Below are 19 crystals that contain selenium with their density, band gap and formation energy. All values are calculated: optB88-vdW, run in SIESTA.

| crystal | structure | density (g/cm³) | band gap (eV) | formation energy (eV/atom) |
|---|---|---|---|---|
| W3Se4O5 | Amm2 | 5.8 | 0.000 | -1.19 |
| Hf2TiNbSe8 | Cmm2 | 6.2 | 0.000 | -1.07 |
| Zn2SeS | Ima2 | 4.7 | 1.517 | -0.89 |
| Cd7Se3S4 | R3m | 5.0 | 0.621 | -0.71 |
| ZnSe | zinc blende | 5.0 | 1.135 | -0.68 |
| Al2TeSe | Cm | 3.7 | 1.074 | -0.67 |
| Ga3InSe2S2 | P3m1 | 4.4 | 0.655 | -0.67 |
| Cd3Se2S | I-4m2 | 5.1 | 0.643 | -0.67 |
| Bi2SeS2 | P2/m | 6.8 | 0.320 | -0.57 |
| ZnPb2Se3 | I4/mmm | 7.3 | 0.000 | -0.54 |
| Ga2TeSe | Cm | 5.0 | 0.364 | -0.49 |
| MnBi2Se4 | R-3m | 6.9 | 0.610 | -0.42 |
| PdBiSe | P2_13 | 9.1 | 0.000 | -0.34 |
| Ge7SnSe8 | Cm | 5.0 | 0.942 | -0.33 |
| Pd2Bi2TeSe | P2_1 | 9.1 | 0.000 | -0.29 |
| GeSeS | P2/m | 4.6 | 0.000 | -0.29 |
| Ni2Bi2Se3S3 | R3 | 6.2 | 0.000 | -0.28 |
| Pd4Bi4Te3Se | R3 | 9.2 | 0.000 | -0.28 |
| Cu2HgSnSe4 | I-42m | 6.0 | 0.000 | -0.25 |

The density and the band gap tend to move in opposite directions here. MnBi2Se4 and GeSeS go against this. MnBi2Se4 has the higher density (6.9 g/cm³ against 4.6 g/cm³), yet its band gap is larger: 0.610 eV against 0.000 eV. Crystals that contain palladium (3 of them) show a mean density of 9.1 g/cm³. The others show 5.5 g/cm³. Pd4Bi4Te3Se has the highest density in the table, 9.2 g/cm³. Al2TeSe has the lowest, 3.7 g/cm³.